# Point defects in crystals that contain tin: change in volume per atom and distance to the site's neighbours

This memo reports change in volume per atom and distance to the site's neighbours for 13 point defects in crystals that contain tin. All values come from GFN1-xTB calculations in tblite.

| crystal | crystal structure | defect | change in volume (%) | mean distance to neighbours (Å) |
|---|---|---|---|---|
| GeSn | zinc blende | 12.5% As | 0.65 | 2.68 |
| Ge5Sn | C2/m | 25% As | -1.26 | 2.55 |
| Si7Sn | R3 | Sb-doped, cell of 32 atoms | 0.05 | 2.71 |
| Si5Sn3 | R3m | As-doped, +1.6% biaxial strain in the (0001) plane, cell of 32 atoms | -0.41 | 2.54 |
| Ge4Sn | R3m | P-doped, cell of 30 atoms | -1.62 | 2.46 |
| Si2Ge3Sn | P3m1 | B-doped, cell of 36 atoms | -2.43 | 2.23 |
| Si3Ge2Sn | P3m1 | As-doped, cell of 24 atoms | -0.33 | 2.54 |
| Si3GeSn4 | Pmm2 | 8.33% As | 0.21 | 2.57 |
| Ge3Sn | P-3m1 | Sb-doped, cell of 32 atoms | 0.65 | 2.77 |
| Si3Ge4Sn | Amm2 | Ga-doped, −2% biaxial strain in the (001) plane, cell of 32 atoms | 0.10 | 2.50 |
| Si5Ge6Sn | C2 | Ga-doped, cell of 48 atoms | -0.18 | 2.55 |
| SiGe2Sn3 | Imm2 | 10% As | -0.12 | 2.62 |
| Si2GeSn | P3m1 | Sb-doped, cell of 36 atoms | -0.28 | 2.61 |

The change in volume per atom and the distance to the site's neighbours mostly increase together across the table. Compare Ga-doped Si3Ge4Sn and Sb-doped Si2GeSn. The change in volume per atom of Ga-doped Si3Ge4Sn is larger, 0.10 % against -0.28 %, yet its distance to the site's neighbours of 2.50 Å is smaller than the 2.61 Å of Sb-doped Si2GeSn. At 2.77 Å, the distance to the site's neighbours of Sb-doped Ge3Sn is the largest in the set. B-doped Si2Ge3Sn has the smallest, 2.23 Å.